The following table holds the bulk modulus and Poisson's ratio of 13 crystals that contain lead. The values come from calculations in VASP 6.6.1 with PBEsol.

| crystal | structure | bulk modulus (GPa) | Poisson's ratio |
|---|---|---|---|
| LaPd2Pb | P4/mmm | 94 | 0.4005 |
| ZnPbTe2 | R-3m | 53 | 0.3368 |
| SrPbF4 | P4/mmm | 75 | 0.3312 |
| Ti4Pt4Sn3Pb | P-43m | 148 | 0.3294 |
| Cd3PbSe4 | Pm-3m | 65 | 0.3092 |
| BaPb3Te4 | Pm-3m | 41 | 0.2833 |
| MgPb3Se4 | Pm-3m | 55 | 0.2634 |
| SnPb4Te3S2 | R-3m | 51 | 0.2603 |
| SrTi2PbO6 | Fm-3m | 188 | 0.2599 |
| GePbSe2 | P4/mmm | 61 | 0.2552 |
| Ca3PbSe4 | Pm-3m | 53 | 0.2513 |
| Si9Pb | Imm2 | 82 | 0.2512 |
| Si4GePbN8 | F-43m | 247 | 0.2347 |

- In the table, the bulk modulus of Si4GePbN8 (247 GPa) is the highest, and that of BaPb3Te4 (41 GPa) the lowest.
- Within this table, knowing the bulk modulus of a crystal does not indicate its Poisson's ratio.
- The mean bulk modulus is 48 GPa among the 3 crystals that contain tellurium and 107 GPa among the others.